# Crystals that contain zirconium: band gap and effective hole mass

These are calculated values, not measured ones: band gap and effective hole mass for 6 crystals that contain zirconium, computed with r2SCAN using VASP. These runs start from structures that had already been relaxed with PBEsol. The mean atomic mass is given by the composition, so it does not come out of the calculations.

```
crystal,structure,band gap (eV),hole mass (mₑ),mean atomic mass (u)
ZrSiGe2O8,P3m1,4.0,2.063,32.7
Sr3ZrHfO7,I4mm,3.9,1.408,53.7
Sr3ZrSn2O9,Cmmm,3.4,1.153,49.0
ZrTiO4,Cmmm,2.5,1.933,33.8
ZrHfGeSnO8,Pmmm,1.9,1.896,49.1
ZrPb4O6,R-3c,1.8,0.850,92.4
```

The effective hole mass and the mean atomic mass tend to move in opposite directions in this table. Sr3ZrHfO7 has a larger effective hole mass than Sr3ZrSn2O9 (1.408 mₑ vs. 1.153 mₑ), yet the mean atomic mass of Sr3ZrHfO7 is higher: 53.7 u vs. 49.0 u. The extremes of the effective hole mass are ZrSiGe2O8 at 2.063 mₑ and ZrPb4O6 at 0.850 mₑ.